Computed band gaps for a set of crystals of space group Pmm2 that contain oxygen

Calculations with r2SCAN in VASP provided the band gaps of 15 crystals of space group Pmm2 that contain oxygen, which are presented in the following table. The crystal structures used in these calculations had previously been relaxed with LDA. The column for mean atomic mass is derived from the chemical formulae rather than from the calculations. Calculations of this type leave open whether all of these crystals can be made. Several of them exist only on paper.

| crystal | band gap (eV) | mean atomic mass (u) |
|---|---|---|
| BaZr2PbO6 | 4.03 | 62 |
| BaZrSnPbO6 | 3.86 | 65 |
| BaSrTiSnO6 | 3.51 | 49 |
| ZrSnPb2O6 | 2.77 | 72 |
| ScNbPb2O6 | 2.65 | 65 |
| ZrTiPb2O6 | 2.65 | 65 |
| ZrHfPb2O6 | 2.62 | 78 |
| Ta2O5 | 2.59 | 63 |
| NaLaTi2O6 | 2.48 | 35 |
| NbAlPb2O6 | 1.67 | 63 |
| MgZn2CdO4 | 1.26 | 41 |
| LiInTeO | 0.00 | 66 |
| TiSnTeO2 | 0.00 | 65 |
| Zr3NbO8 | 0.00 | 41 |
| TiSnSO2 | 0.00 | 46 |

The 3 crystals that contain barium have a mean band gap of 3.80 eV, compared with 1.56 eV for the remaining ones. Within this set, the band gap offers no reliable guide to the mean atomic mass.